**Crystals of space group P4/nmm that contain germanium: formation energy and volume per atom**

We calculated formation energy and volume per atom for 8 crystals of space group P4/nmm that contain germanium. The runs used PBE in GPAW 26.7.0. Results are in the table. With PBE, volumes are usually a little larger than measured. This makes the densities a little too low.

\begin{tabular}{lrr}
\hline
crystal & formation energy (eV/atom) & volume per atom (Å³) \\
\hline
SrGeN2 & -0.3315 & 14.4 \\
TiGe & -0.4225 & 16.6 \\
NaMgGe & -0.1268 & 24.2 \\
LaPt2SiGe & -1.0203 & 19.2 \\
LiBe2GePb & 0.1861 & 17.1 \\
CaBe2Ge2 & -0.2572 & 16.1 \\
TaRuGe & -0.2883 & 16.2 \\
PdRuGe & -0.1084 & 15.6 \\
\hline
\end{tabular}

The volume per atom ranges from 14.4 Å³ for SrGeN2 to 24.2 Å³ for NaMgGe. In this table the formation energy and the volume per atom show no clear relation.